**Minimum direct gap, electron affinity and ionisation energy of films with (010) faces**

This table gives calculated values of minimum direct gap, electron affinity and ionisation energy for 9 films with (010) faces. The calculations were done with PBE in CP2K 2026.2. These calculations start from crystal structures that had been relaxed with another method, namely PBEsol.

| crystal | crystal structure | film | minimum direct gap (eV) | electron affinity (eV) | ionisation energy (eV) |
|---|---|---|---|---|---|
| AlIn2N3(010) | Imm2 | 5.1 Å | 0.686 | 4.385 | 4.65 |
| GaIn3As2P2(010) | Cm | 6.2 Å | 0.782 | 4.661 | 5.14 |
| GaIn4As4P(010) | Imm2 | 8.4 Å | 0.814 | 3.960 | 4.77 |
| YSc3InN5(010) | Imm2 | 6.9 Å | 0.841 | 2.968 | 3.72 |
| Sc3In2N5(010) | Immm | 6.9 Å | 0.888 | 3.178 | 4.07 |
| In3SbAsP(010) | Imm2 | 4.4 Å | 1.013 | 3.794 | 4.81 |
| Hg2SeS(010) | Cm | 6.4 Å | 1.248 | 4.364 | 5.60 |
| Cd4Te2SeS(010) | Cm | 6.6 Å | 1.562 | 3.872 | 5.43 |
| SnSiO4(010) | Cmmm | 12.9 Å | 1.607 | 5.661 | 7.22 |

Broadly speaking, where the minimum direct gap is larger, the ionisation energy is higher as well. Not every pair follows this. The ionisation energy of Sc3In2N5(010) (4.07 eV) is lower than that of GaIn3As2P2(010) (5.14 eV), even though Sc3In2N5(010) has a larger minimum direct gap, 0.888 eV against 0.782 eV.

We see this again for YSc3InN5(010) and AlIn2N3(010). Here YSc3InN5(010) has the larger minimum direct gap, 0.841 eV compared with 0.686 eV for AlIn2N3(010). Even so, its ionisation energy is lower, at 3.72 eV as opposed to 4.65 eV. The minimum direct gap ranges from 0.686 eV for AlIn2N3(010) up to 1.607 eV for SnSiO4(010). Splitting the table in two is useful here: the 6 crystals that contain indium average 0.837 eV in minimum direct gap, and the others average 1.472 eV.